### Crystals that contain chlorine: minimum direct gaps

For 10 crystals that contain chlorine, minimum direct gaps were calculated with WC, using SIESTA. The table gives the results. Before these calculations, all structures had been relaxed with PBE. The formula alone gives the mean atomic mass. It is not an output of the calculations.

| crystal | mean atomic mass (u) | minimum direct gap (eV) |
|---|---|---|
| BaCl2 (P-62m) | 69.41 | 4.715 |
| Cs2YAuCl6 (Fm-3m) | 76.44 | 2.678 |
| Ca2ClF3 (R3m) | 28.77 | 5.908 |
| Rb2YAuCl6 (Fm-3m) | 66.95 | 2.732 |
| Na2YAuCl6 (Fm-3m) | 54.46 | 2.647 |
| LaClO (P4/nmm) | 63.45 | 4.109 |
| K2YAuCl6 (Fm-3m) | 57.68 | 2.765 |
| Bi4PClO4 (C2/m) | 96.63 | 0.339 |
| CsK3Cl4 (R-3m) | 49.00 | 5.018 |
| CsCuAuCl3 (Ama2) | 83.30 | 1.225 |

Of all entries, Ca2ClF3 shows the largest minimum direct gap (5.908 eV) and Bi4PClO4 the smallest (0.339 eV). Mostly, the minimum direct gap is smaller in crystals whose mean atomic mass is higher. Against the trend, BaCl2 has a higher mean atomic mass than Na2YAuCl6, 69.41 u against 54.46 u, and a minimum direct gap that is larger, 4.715 eV against 2.647 eV. Of the crystals listed, 5 contain gold. For them the minimum direct gap averages 2.409 eV. The remaining crystals average 4.018 eV. Down the group the minimum direct gap shows no consistent rise or fall: Na2YAuCl6 2.647 eV, K2YAuCl6 2.765 eV, Rb2YAuCl6 2.732 eV, Cs2YAuCl6 2.678 eV. Some of these crystals exist only on paper. Calculations like these cannot tell which of them can be made.